Computed shear modulus, longitudinal speed of sound and transverse speed of sound for a set of crystals of space group Cm

For 12 crystals of space group Cm, the shear modulus, longitudinal speed of sound and transverse speed of sound were calculated with MACE-MPA-0+D3(BJ) using MACE 0.3.16, and the results are collected in the following table. The mean atomic mass given in the table is not a calculated result but follows directly from the chemical formula.

| crystal | shear modulus (GPa) | mean atomic mass (u) | longitudinal speed of sound (km/s) | transverse speed of sound (km/s) |
|---|---|---|---|---|
| Hg7Te5S2 | 11.7 | 150.4 | 2.662 | 1.23 |
| HgCdTe2 | 11.8 | 142.1 | 2.850 | 1.32 |
| Bi5SbTe4S5 | 15.2 | 122.5 | 2.807 | 1.48 |
| In6SbAs4P | 21.7 | 95.1 | 3.982 | 2.00 |
| Hf2TiVO8 | 41.6 | 48.6 | 5.625 | 2.62 |
| LuGa3O6 | 56.8 | 48.0 | 5.620 | 2.90 |
| Ga3InO6 | 50.9 | 42.0 | 5.132 | 2.94 |
| LuAl3O6 | 75.7 | 35.2 | 7.021 | 3.74 |
| Li4Nb4SO7 | 77.2 | 34.0 | 6.911 | 3.80 |
| Ti3VO8 | 54.5 | 26.9 | 7.967 | 3.83 |
| Al2SiGeO7 | 78.5 | 24.2 | 8.478 | 4.54 |
| Y2Sc3AlN6 | 119.5 | 35.3 | 8.110 | 4.93 |

The transverse speed of sound ranges from 1.23 km/s for Hg7Te5S2 to 4.93 km/s for Y2Sc3AlN6. On the whole, the longitudinal speed of sound follows the transverse speed of sound, with crystals of higher transverse speed of sound mostly showing a higher longitudinal speed of sound. Comparing Ga3InO6 with Hf2TiVO8 shows a departure from the tendency: Ga3InO6 has the higher transverse speed of sound (2.94 km/s versus 2.62 km/s) but the lower longitudinal speed of sound (5.132 km/s versus 5.625 km/s). The 3 crystals that contain tellurium have a mean transverse speed of sound of 1.34 km/s, while the mean for the remaining crystals is 3.48 km/s.